In this exercise we work with 14 crystals that contain tellurium, whose densities of states near the Fermi level were computed at the r2SCAN+rVV10 level in VASP. Before these calculations, all structures were relaxed with a different method, rVV10. Keep in mind that the mean atomic mass follows from the formula alone.

<table>
<tr><th>crystal</th><th>structure</th><th>mean atomic mass (u)</th><th>DOS within 0.2 eV of the Fermi level (states/eV per atom)</th></tr>
<tr><td>ReMoTe4</td><td>P-6m2</td><td>132.09</td><td>0.33</td></tr>
<tr><td>NbWTe4</td><td>P-6m2</td><td>131.19</td><td>0.53</td></tr>
<tr><td>ReTeSe</td><td>P-3m1</td><td>130.93</td><td>0.45</td></tr>
<tr><td>SnPbTeSe2</td><td>R3m</td><td>122.29</td><td>0.33</td></tr>
<tr><td>NbSbTe4</td><td>P-6m2</td><td>120.84</td><td>0.78</td></tr>
<tr><td>NbSnTe4</td><td>P3m1</td><td>120.34</td><td>0.75</td></tr>
<tr><td>NbMoTe4</td><td>P-6m2</td><td>116.54</td><td>0.53</td></tr>
<tr><td>ReWTe2S2</td><td>P3m1</td><td>114.89</td><td>0.51</td></tr>
<tr><td>SnTeSe</td><td>P-3m1</td><td>108.43</td><td>0.51</td></tr>
<tr><td>NbReTeSe3</td><td>P3m1</td><td>107.27</td><td>0.82</td></tr>
<tr><td>NbWTeSe3</td><td>P3m1</td><td>106.88</td><td>0.54</td></tr>
<tr><td>Ga2Ge2Te5</td><td>P-3m1</td><td>102.52</td><td>0.37</td></tr>
<tr><td>Sn2TeSe2S</td><td>P3m1</td><td>92.50</td><td>0.52</td></tr>
<tr><td>SiSnTe</td><td>P4/nmm</td><td>91.46</td><td>0.42</td></tr>
</table>

Plotted against each other, mean atomic mass and density of states near the Fermi level would show no clear trend in this table. If only the 6 crystals that contain niobium are taken, the mean density of states near the Fermi level is 0.66 states/eV per atom. Without them it is 0.43 states/eV per atom.